## Table of outward shift of the neighbours and maximum shift of a host atom: point defects in crystals that contain oxygen

The outward shift of the neighbours and maximum shift of a host atom below were calculated for 7 point defects in crystals that contain oxygen with SevenNet-l3i5, using SevenNet.

| crystal | crystal structure | defect | mean outward shift of neighbours (Å) | max. shift of a host atom (Å) |
|---|---|---|---|---|
| GaInO3 | C2/m | O vacancy (site 1 of 3), cell of 29 atoms | -0.25 | 0.26 |
| MgGa4CdO8 | F-43m | O vacancy (next to 1 Cd and 3 Ga), cell of 27 atoms | -0.15 | 0.72 |
| ZnCdO2 | Pmm2 | Zn vacancy, +1% biaxial strain in the (100) plane, cell of 31 atoms | 0.46 | 0.49 |
| BaSrNb2O6 | P4/mmm | O vacancy (site 2 of 3), cell of 29 atoms | -0.15 | 0.15 |
| Ba2In2O5 | Ima2 | O vacancy (site 1 of 3), cell of 35 atoms | -0.33 | 0.37 |
| MgNiO2 | R-3m | Mg vacancy, cell of 27 atoms | 0.16 | 0.17 |
| Y2TaNbO8 | C2 | O vacancy (site 1 of 4), cell of 23 atoms | 0.01 | 0.17 |

The maximum shift of a host atom does not follow the outward shift of the neighbours in any clear way. Outward shift of the neighbours ranges from -0.33 Å for the O vacancy in Ba2In2O5 to 0.46 Å for the Zn vacancy in ZnCdO2.